Single layers that contain selenium and their calculated mean nearest-neighbour distance and band gap

The following table holds calculated values. It gives the mean nearest-neighbour distance and band gap for 10 single layers that contain selenium. The calculations used rev-vdW-DF2 in VASP 6.6.1.

```
crystal      mean nearest-neighbour distance (Å)  band gap (eV)
Sb2TeSe2                                  2.9224          0.715
MnBi2Te2Se2                               2.8811          0.597
GeBiSbSe4                                 2.8044          0.000
Fe2TeSe                                   2.4323          0.000
TiSeS                                     2.4594          0.000
Mo3Te2Se4                                 2.5989          0.000
SnPbSe3                                   2.7922          0.000
TiSnSe2S2                                 2.5106          0.000
ZrSnSe2S2                                 2.5980          0.000
HfSnSe2S2                                 2.6154          0.000
```

No crystal in the table has a mean nearest-neighbour distance above that of Sb2TeSe2, which is 2.9224 Å. None has a mean nearest-neighbour distance below that of Fe2TeSe, which is 2.4323 Å. Where the mean nearest-neighbour distance is larger, the band gap is usually larger too.